### Volume per atom and formation energy of crystals that contain terbium

For 11 crystals that contain terbium, the volume per atom and formation energy below were calculated with PBE using VASP. The formula, not the calculation, gives the mean atomic mass.

```
crystal      structure  mean atomic mass (u)  volume per atom (Å³)  formation energy (eV/atom)
TbAl2FeB3       P6_3mc                    43                 14.10                        0.07
Tb2Zr2Co3P8      P-4m2                    62                 16.10                       -0.99
Tb3AlFeS7         P6_3                    65                 20.55                       -1.85
Tb2Mn11Fe6        R-3m                    66                 12.73                        0.05
TbMn8Ge3          C2/c                    68                 13.81                       -0.14
TbV3Ga2          P-62m                    75                 17.62                       -0.10
TbFeCu4Sn         Pnma                    84                 15.84                       -0.15
Tb2Ni3Sn9         Cmcm                   112                 22.58                       -0.19
Tb4CoAg          F-43m                   134                 24.79                       -0.22
TbNiBi2         P6/mmm                   159                 25.41                       -0.31
Tb5CoBi3      P6_3/mcm                   165                 27.28                       -0.62
```

Where the volume per atom is larger, the formation energy is mostly lower. Tb2Ni3Sn9 is an exception: its volume per atom is larger than that of Tb2Zr2Co3P8 (22.58 Å³ against 16.10 Å³), yet its formation energy is higher (-0.19 eV/atom against -0.99 eV/atom).

Tb2Zr2Co3P8 and TbFeCu4Sn are close in volume per atom, at 16.10 Å³ and 15.84 Å³, yet far apart in formation energy, at -0.99 eV/atom and -0.15 eV/atom. The formation energy ranges from -1.85 eV/atom for Tb3AlFeS7 to 0.07 eV/atom for TbAl2FeB3.